### Crystals that contain tellurium and their band gaps

We consider 9 crystals that contain tellurium. Their band gaps were calculated with the unnamed code at the r2SCAN+rVV10 level and are listed below. The mean atomic mass follows from the formula and is therefore not a calculated result.

<table>
<tr><th>crystal</th><th>mean atomic mass (u)</th><th>band gap (eV)</th></tr>
<tr><td>SrTe (CsCl type)</td><td>107.6</td><td>0.84</td></tr>
<tr><td>TeO2 (P2_12_12_1)</td><td>53.2</td><td>3.46</td></tr>
<tr><td>MoTe2 (P-6m2)</td><td>117.0</td><td>1.01</td></tr>
<tr><td>TeS2 (CdI2 type)</td><td>63.9</td><td>0.37</td></tr>
<tr><td>HfTeS (P3m1)</td><td>112.7</td><td>0.04</td></tr>
<tr><td>NiTe2 (CdI2 type)</td><td>104.6</td><td>0.00</td></tr>
<tr><td>HgTe (P3_121)</td><td>164.1</td><td>0.68</td></tr>
<tr><td>BaTe (CsCl type)</td><td>132.5</td><td>1.11</td></tr>
<tr><td>MoTe2 (P6_3/mmc)</td><td>117.0</td><td>0.87</td></tr>
</table>

No clear connection between the band gap and the mean atomic mass can be seen among these crystals. The band gap is largest for TeO2, at 3.46 eV, and smallest for NiTe2, at 0.00 eV.